# Crystals that contain phosphorus: elastic constant C33, longitudinal speed of sound and Debye temperature

Below are 15 crystals that contain phosphorus with their elastic constant C33, longitudinal speed of sound and Debye temperature. All values are calculated: MACE-MPA-0, run in MACE.

| crystal | C33 (GPa) | longitudinal speed of sound (km/s) | elastic Debye temperature (K) |
|---|---|---|---|
| NbNi4P2 (P4_2/mnm) | 317.59 | 6.24 | 461.1 |
| Al3As2P (I-4m2) | 115.17 | 6.54 | 404.0 |
| GaB2As2P (P3m1) | 212.11 | 5.91 | 429.0 |
| GaInP2 (P4/mmm) | 169.48 | 5.14 | 348.4 |
| FeMoAsP (P3m1) | 287.20 | 6.34 | 478.6 |
| CaMgZr2P4 (P4/mmm) | 214.51 | 6.45 | 455.4 |
| InB3P4 (P-4m2) | 174.87 | 6.46 | 447.2 |
| Al2AsPO8 (I-4) | 54.97 | 4.69 | 383.8 |
| Ti3CuAgP6TeO24 (R3) | 135.46 | 6.09 | 428.0 |
| WP (WC type) | 611.37 | 6.27 | 446.4 |
| BaZrPI (R3m) | 63.16 | 3.30 | 197.8 |
| SnSbPS6 (R3) | 47.74 | 4.10 | 253.5 |
| LiCdPO4 (I-4) | 66.67 | 4.80 | 340.0 |
| Al4Sb2AsP (I-4) | 95.49 | 5.40 | 332.1 |
| Al2Ga6As7P (P3m1) | 149.65 | 5.06 | 316.1 |

WP has the highest elastic constant C33 in the table, 611.37 GPa. SnSbPS6 has the lowest, 47.74 GPa. The elastic constant C33 and the Debye temperature tend to rise together in this table. Compare Al2Ga6As7P and Al2AsPO8. The elastic constant C33 of Al2Ga6As7P is higher (149.65 GPa against 54.97 GPa), but its Debye temperature, 316.1 K, is lower than that of Al2AsPO8, 383.8 K. The tendency fails likewise for GaInP2 and Al3As2P. Of the two, GaInP2 has the higher elastic constant C33 (169.48 GPa versus 115.17 GPa), but its Debye temperature is lower, at 348.4 K versus 404.0 K.